Calculated values (PBEsol, Quantum ESPRESSO) of the formation energies are listed for 10 crystals of four elements. No calculation is needed for the mean atomic mass, which follows from the formula.

| crystal | structure | mean atomic mass (u) | formation energy (eV/atom) |
|---|---|---|---|
| MgCuH3F | Amm2 | 18 | −0.639 |
| Li2AlGaO4 | Pmn2_1 | 22 | −2.413 |
| Sr2TiNbO6 | I4/m | 41 | −3.135 |
| HfTiNb2O8 | Cmm2 | 45 | −2.956 |
| TiIr2WO8 | Immm | 62 | −1.717 |
| Sr2TaBiO6 | Amm2 | 66 | −2.437 |
| AlTlPN | R3m | 69 | −0.178 |
| AlIn3Sb2N2 | Pmm2 | 80 | 0.048 |
| NiPd2PtGe4 | Pm | 95 | −0.469 |
| GeSnPb6C6 | R3m | 108 | 1.254 |

In most cases, the crystal with the higher mean atomic mass also has the higher formation energy. This does not hold for HfTiNb2O8 and MgCuH3F. The mean atomic mass of HfTiNb2O8, 45 u, exceeds the 18 u of MgCuH3F, but the formation energy of HfTiNb2O8 is lower: −2.956 eV/atom against −0.639 eV/atom.

Of all entries, GeSnPb6C6 has the highest formation energy and Sr2TiNbO6 the lowest: 1.254 eV/atom and −3.135 eV/atom. Of the crystals, 5 contain oxygen. Their mean formation energy is −2.532 eV/atom, against 0.003 eV/atom for the others.